For 10 crystals of three elements I have computed the elastic constant C13, elastic constant C44, band gap and Debye temperature with PBEsol, using GPAW 26.7.0. The results are collected in the table below.

```
crystal  structure  C13 (GPa)  C44 (GPa)  band gap (eV)  elastic Debye temperature (K)
BaAgBi    P6_3/mmc         22       24.3           0.00                         187.06
CsGeCl3        R3m          8       14.1           1.00                         191.29
HfWSi         P3m1        150       89.0           0.00                         224.58
Sn6SeS5      P-3m1         47       51.7           0.00                         281.27
LiNbS3         R-3         24       21.4           0.89                         329.37
TaNbRu2     P4/mmm        199       79.9           0.00                         351.33
In2BP3       I-4m2         66       49.4           0.19                         364.17
AlCu2Ru      P-3m1         96       67.5           0.00                         423.07
Ga2CS         P3m1         35       34.2           1.13                         446.83
Ti3SiC2   P6_3/mmc        112      167.8           0.00                         826.17
```

The highest elastic constant C13 in the table belongs to TaNbRu2 and the lowest to CsGeCl3. By and large, elastic constant C44 and elastic constant C13 move in the same direction in this table. A counterexample: Ti3SiC2 (elastic constant C44 167.8 GPa, elastic constant C13 112 GPa) and TaNbRu2 (elastic constant C44 79.9 GPa, elastic constant C13 199 GPa). The elastic constant C44 of Ti3SiC2 is higher, yet its elastic constant C13 is lower. The mean elastic constant C13 is 35 GPa for the 3 crystals that contain sulfur and 93 GPa for all the others.